Below are formation energy, volume per atom and elastic constant C33 for 14 crystals of space group R3m. All values come from PET-OMat-S calculations run in UPET 0.3.1.

```
crystal     formation energy (eV/atom)  volume per atom (Å³)  C33 (GPa)
Al4GaP5                         -0.588                  20.9        163
Cd4Te2SeS                       -0.516                  32.0         69
Al4GaAs5                        -0.451                  23.6        133
MgCu4SeS4                       -0.382                  19.3        106
NiAgAsCl                        -0.216                  18.5        122
Zn2AuIrGe2                      -0.156                  18.5        121
Al5NiCu                         -0.153                  14.5        155
Al4GaSb5                        -0.145                  30.2         97
ZnRuP2                          -0.068                  19.1         99
Ta2Si3C5                        -0.053                  12.0        441
Al5Bi2Sb3                       -0.041                  31.5         90
MnCo3Ni                          0.036                  10.8        332
FeCoNiPd                         0.055                  12.4        297
Ni3Ag4Mo                         0.307                  14.9        213
```

In general, the elastic constant C33 decreases as the volume per atom increases, though not in every case. Al4GaP5 and Zn2AuIrGe2 go against this. Al4GaP5 has the larger volume per atom (20.9 Å³ against 18.5 Å³), yet its elastic constant C33, 163 GPa, is higher than that of Zn2AuIrGe2, 121 GPa. The series Al4GaP5 163 GPa, Al4GaAs5 133 GPa, Al4GaSb5 97 GPa replaces one element by the one below it in its group, and the elastic constant C33 decreases every time. Ta2Si3C5 has the highest elastic constant C33 in the table (441 GPa), and Cd4Te2SeS has the lowest elastic constant C33 (69 GPa).